## Films with (001) faces: mean nearest-neighbour distance, ionisation energy and surface energy

Below are 6 films with (001) faces. For each one, the table shows the mean nearest-neighbour distance, ionisation energy and surface energy that come out of our PBE calculations in VASP 6.6.1.

| crystal | crystal structure | film | mean nearest-neighbour distance (Å) | ionisation energy (eV) | surface energy (J/m²) |
|---|---|---|---|---|---|
| NaMgAs(001) | P4/nmm | 21.6 Å | 2.832 | 3.0 | 0.3 |
| CrO2(001) | P4_2/mnm | 4.4 Å | 1.693 | 6.4 | 1.5 |
| TiO2(001) | Pnma | 13.6 Å | 1.855 | 6.6 | 0.7 |
| ZrSiO4(001) | I4_1/a | 5.3 Å | 1.742 | 7.3 | 0.8 |
| SiO2(001) | P4_12_12 | 7.1 Å | 1.589 | 8.1 | 1.9 |
| CaZnF4(001) | I4_1/a | 8.4 Å | 2.005 | 8.3 | 0.4 |

Of all these crystals, NaMgAs(001) shows the lowest surface energy at 0.3 J/m², while SiO2(001) reaches 1.9 J/m², the highest surface energy here. Ranking by mean nearest-neighbour distance and ranking by surface energy give mirror-image lists, without a single exception.